Listed below are 16 crystals of three elements with their mean nearest-neighbour distance, minimum direct gap, shear modulus and elastic constant C33. All values were calculated with PBE, using the unnamed code.

| crystal | mean nearest-neighbour distance (Å) | minimum direct gap (eV) | shear modulus (GPa) | C33 (GPa) |
|---|---|---|---|---|
| InAlSb2 (R3m) | 2.74 | 0.19 | 23.59 | 83.0 |
| TiSiC2 (P-4m2) | 1.95 | 0.44 | 61.67 | 293.1 |
| GaIn4P5 (I-4m2) | 2.53 | 0.54 | 33.89 | 93.5 |
| Al3GaSe6 (R3) | 2.55 | 0.56 | 32.37 | 128.8 |
| Ga3As2P (I-4m2) | 2.44 | 0.59 | 44.02 | 107.5 |
| ScInN2 (P4/nmm) | 2.25 | 0.65 | 112.19 | 279.6 |
| Si5GeC4 (I-4) | 1.96 | 1.05 | 139.30 | 307.7 |
| Sc4AlN5 (R-3m) | 2.21 | 1.33 | 146.41 | 445.8 |
| HfGeO4 (I4_1md) | 1.93 | 1.78 | 96.89 | 443.6 |
| CuScO2 (P6_3/mmc) | 1.91 | 2.36 | 46.68 | 358.0 |
| Si3Ge3N8 (P-6) | 1.78 | 2.97 | 97.50 | 450.6 |
| KYS2 (R-3m) | 2.88 | 3.04 | 27.84 | 72.1 |
| AlGa3O6 (R3) | 1.93 | 3.21 | 97.92 | 349.1 |
| Zr4HfO10 (I4/m) | 2.21 | 3.63 | 105.15 | 526.0 |
| Sc3InO6 (R-3) | 2.08 | 3.89 | 73.27 | 235.2 |
| ScBO3 (R-3c) | 1.54 | 4.17 | 78.68 | 196.2 |

Of the crystals listed, Sc4AlN5 has the highest shear modulus (146.41 GPa). The lowest belongs to InAlSb2 (23.59 GPa). As a rule, though with exceptions, a crystal with a higher elastic constant C33 here also has a higher shear modulus. HfGeO4 and ScInN2 are an exception. The elastic constant C33 of HfGeO4, 443.6 GPa, exceeds that of ScInN2, 279.6 GPa, yet the shear modulus of HfGeO4 is lower: 96.89 GPa against 112.19 GPa.